Defect formation energy and maximum shift of a host atom in point defects in crystals that contain magnesium

The defect formation energy and maximum shift of a host atom of 14 point defects in crystals that contain magnesium follow. They were calculated with MACE, using MACE-MPA-0.

\begin{tabular}{lrrrr}
\hline
crystal & crystal structure & defect & defect formation energy (eV) & max. shift of a host atom (Å) \\
\hline
Mg2Si & antifluorite & Cu interstitial, cell of 25 atoms & 0.71 & 0.0 \\
Li11Mg & P-6m2 & Mg vacancy, cell of 47 atoms & 0.73 & 0.1 \\
MgGa2GeN4 & Pmm2 & Ga-on-Mg antisite, cell of 32 atoms & 1.01 & 0.1 \\
Mg2Zn3O5 & Imm2 & Zn vacancy (site 1 of 2), cell of 29 atoms & 4.53 & 0.2 \\
Mg2Zn5O7 & R3m & O vacancy (site 1 of 7), cell of 41 atoms & 5.87 & 0.3 \\
MgSi2 & R-3m & O interstitial, cell of 49 atoms & -4.41 & 0.3 \\
Mg3H2Cl4 & I4/mmm & Mg vacancy (4-fold site), cell of 35 atoms & 2.15 & 0.4 \\
Mg2CdPI2Cl & P4/mmm & Cd-on-P antisite, cell of 28 atoms & 0.60 & 0.4 \\
Mg3Sb2 & P-3m1 & Sb vacancy, cell of 29 atoms & 2.11 & 0.4 \\
MgZn2CdS4 & P3m1 & Mg-on-S antisite (next to 1 Mg and 3 Zn), cell of 32 atoms & 3.81 & 0.5 \\
MgCd5Se3S3 & P3m1 & H interstitial, cell of 37 atoms & 0.94 & 0.7 \\
MgCd5Te3S3 & Pm & S vacancy (next to 4 Cd), cell of 23 atoms & 2.70 & 0.9 \\
MgO & P4\_2/mnm & H interstitial, cell of 33 atoms & 1.11 & 1.0 \\
MgMnCr4Se8 & F-43m & Cr interstitial, cell of 29 atoms & 1.23 & 1.8 \\
\hline
\end{tabular}

The Cr interstitial in MgMnCr4Se8 has the largest maximum shift of a host atom in the table, 1.8 Å. The Cu interstitial in Mg2Si has the smallest maximum shift of a host atom, 0.0 Å. No consistent relation between the maximum shift of a host atom and the defect formation energy appears in this set.

All defects carry no charge. Energies are given for exchange of atoms with the pure elements.